The minimum direct gaps below were calculated for 16 crystals of space group R3m with LDA, using Quantum ESPRESSO. The structures used here were relaxed with PBEsol in advance. Unlike the other columns, mean atomic mass is taken from the formula rather than calculated.

| crystal | mean atomic mass (u) | minimum direct gap (eV) |
|---|---|---|
| CuAgBr2 | 82.81 | 0.25 |
| GaInN2 | 53.14 | 0.27 |
| SiSn | 73.40 | 0.31 |
| Ga3In2P5 | 59.37 | 0.66 |
| Ga5As3P2 | 63.53 | 0.67 |
| Y2Sc2InN5 | 45.26 | 1.12 |
| Tl3SbS3 | 118.73 | 1.14 |
| AlBSbAs | 58.62 | 1.17 |
| HfSiC2 | 57.65 | 1.19 |
| Zn4CdS5 | 53.42 | 1.39 |
| Be4CdS5 | 30.88 | 1.76 |
| Si2GeN4 | 26.40 | 2.50 |
| ZnBe3Se4 | 51.04 | 2.66 |
| B2CS | 16.42 | 2.79 |
| KNbO3 | 36.00 | 2.99 |
| ScAlN2 | 24.99 | 3.09 |

Minimum direct gap ranges from 0.25 eV for CuAgBr2 to 3.09 eV for ScAlN2. By and large, the crystals with the higher mean atomic mass are those with the smaller minimum direct gap. Against this tendency, the mean atomic mass of Tl3SbS3 exceeds that of GaInN2 (118.73 u against 53.14 u), while its minimum direct gap is larger: 1.14 eV against 0.27 eV.